We calculated the Fermi velocity and density of states near the Fermi level of 16 crystals of space group P4/mmm with PBEsol in GPAW, and the table collects the results. A relaxation with PBE preceded these calculations and fixed the structures. Only the mean atomic mass is taken from the formula. The other values are calculated.

| crystal | mean Fermi velocity (×10⁵ m/s) | DOS within 0.2 eV of the Fermi level (states/eV per atom) | mean atomic mass (u) |
|---|---|---|---|
| In3Au | 9.70 | 0.418 | 135.4 |
| CuW | 4.88 | 0.787 | 123.7 |
| TiAlCo2 | 2.78 | 0.609 | 48.2 |
| Ti2CoCu | 2.27 | 1.268 | 54.6 |
| TiMoN2 | 5.26 | 0.598 | 43.0 |
| Fe2PdIr | 3.03 | 1.129 | 102.6 |
| VMoN2 | 3.73 | 0.852 | 43.7 |
| Ta2Cu | 4.40 | 0.639 | 141.8 |
| IrRu | 6.66 | 0.935 | 146.6 |
| AuHF2 | 8.89 | 0.210 | 59.0 |
| ZnPbS2 | 7.22 | 0.201 | 84.2 |
| MnFePd2 | 3.10 | 1.067 | 80.9 |
| TiTaC2 | 6.78 | 0.302 | 63.2 |
| Ti2AlRu | 2.15 | 1.028 | 55.9 |
| Fe2PdPt | 4.68 | 0.662 | 103.3 |
| FeNiAu2 | 2.08 | 1.329 | 127.1 |

A higher density of states near the Fermi level tends to go with a lower Fermi velocity in this table. The tendency does not hold for IrRu and TiAlCo2. Although IrRu has the higher density of states near the Fermi level, 0.935 states/eV per atom compared with 0.609 states/eV per atom, its Fermi velocity of 6.66 ×10⁵ m/s is higher than the 2.78 ×10⁵ m/s of TiAlCo2. A mean Fermi velocity of 6.89 ×10⁵ m/s holds for the 3 crystals that contain gold, against 4.38 ×10⁵ m/s for the rest. The highest Fermi velocity belongs to In3Au, at 9.70 ×10⁵ m/s. The lowest belongs to FeNiAu2, at 2.08 ×10⁵ m/s.